For 10 crystals of three elements I computed the effective hole masses with LDA. The calculations were carried out in Elk 10.4.9, and the table summarizes the results. The crystal structures were relaxed beforehand with PBE. The mean atomic mass column requires no calculation, as it is determined by the formula of each crystal.

```
crystal         structure  mean atomic mass (u)  hole mass (mₑ)
TiPtSn       half-Heusler                 120.6            0.73
Ca3PI3              Pm-3m                  76.0            0.35
Na3I2Cl             P-3m1                  59.7            0.80
YHSe                P-6m2                  56.3            0.20
CsMgF3   cubic perovskite                  42.8            1.30
Al2AsP                R3m                  40.0            0.26
ScNbO4              P-4m2                  33.6            1.41
Ca3PF3              Pm-3m                  29.7            0.48
GaB3P4              P-43m                  28.3            0.24
TiSiO4               Cmmm                  23.3            1.86
```

The calculated effective hole mass is smallest for YHSe, with 0.20 mₑ, and largest for TiSiO4, with 1.86 mₑ. I see no systematic connection between the mean atomic mass and the effective hole mass in these data. I find a mean effective hole mass of 0.33 mₑ for the 4 crystals that contain phosphorus, and of 1.05 mₑ for the rest.